## Maximum gap near the Fermi level and maximum atomic spin moment for a set of point defects in crystals that contain germanium: calculated values

Calculations with PBEsol in Quantum ESPRESSO were carried out for 10 point defects in crystals that contain germanium. The table gives the resulting maximum gap near the Fermi level and maximum atomic spin moment.

```
crystal	crystal structure	defect	max. gap near the Fermi level (eV)	max. spin moment of an atom (μB)
In2Ge2O7	C2/m	N-doped, cell of 33 atoms	1.1	0.578
GeSn3O8	Pmmm	Sn vacancy (site 1 of 3), cell of 23 atoms	1.1	0.455
ZrGe3O8	Pmmm	Ge vacancy (site 3 of 3), cell of 35 atoms	1.1	0.618
Si2GeN4	Cc	N vacancy (site 3 of 4), cell of 27 atoms	1.2	0.088
Zn2GeSnO6	R3	Ge vacancy, cell of 39 atoms	1.5	0.320
Ge2N2O	Cmc2_1	Ge vacancy, cell of 29 atoms	1.8	0.668
MgGeN2	R-3m	far pair of C dopants, cell of 28 atoms	1.9	0.262
Ge2SiN4	Cc	Ge vacancy (site 1 of 2), cell of 27 atoms	1.9	0.474
Li2ZnGeO4	Pc	6.25% N	1.9	0.542
YNbGe2O8	I-4	Ge vacancy (site 2 of 2), cell of 23 atoms	2.2	0.597
```

In this table, the maximum atomic spin moment shows no clear dependence on the maximum gap near the Fermi level. Averaged over the 7 crystals that contain oxygen, the maximum atomic spin moment is 0.540 μB. For the others, the average is 0.275 μB.